**Table of band gaps for crystals that contain magnesium**

GPAW 26.7.0 with local orbitals was used with PBEsol+D3(BJ) to calculate the band gaps of the 7 crystals that contain magnesium tabulated below. All structures were relaxed with r2SCAN in an earlier step, and were not relaxed again for these calculations. Mean atomic masses are included for reference and are derived from the formulae, not from the calculations.

| crystal | mean atomic mass (u) | band gap (eV) |
|---|---|---|
| MgZn3O4 (Cm) | 35.56 | 1.32 |
| MgHgS2 (R3m) | 72.25 | 0.66 |
| MgZn3O4 (Pm) | 35.56 | 1.21 |
| MgZn3O4 (Cc) | 35.56 | 1.24 |
| Mg2CdHg3S6 (Cm) | 79.60 | 0.50 |
| MgZn3O4 (Pc) | 35.56 | 1.26 |
| MgCd2Hg3S6 (Cm) | 86.94 | 0.31 |

In most cases, the entries with a higher mean atomic mass are those with a smaller band gap. The 3 crystals that contain sulfur have a mean band gap of 0.49 eV. For the remaining entries the mean is 1.26 eV. The values of band gap span from 0.31 eV (MgCd2Hg3S6) up to 1.32 eV (MgZn3O4 (Cm)).

Measured band gaps are usually larger than those obtained with PBEsol+D3(BJ).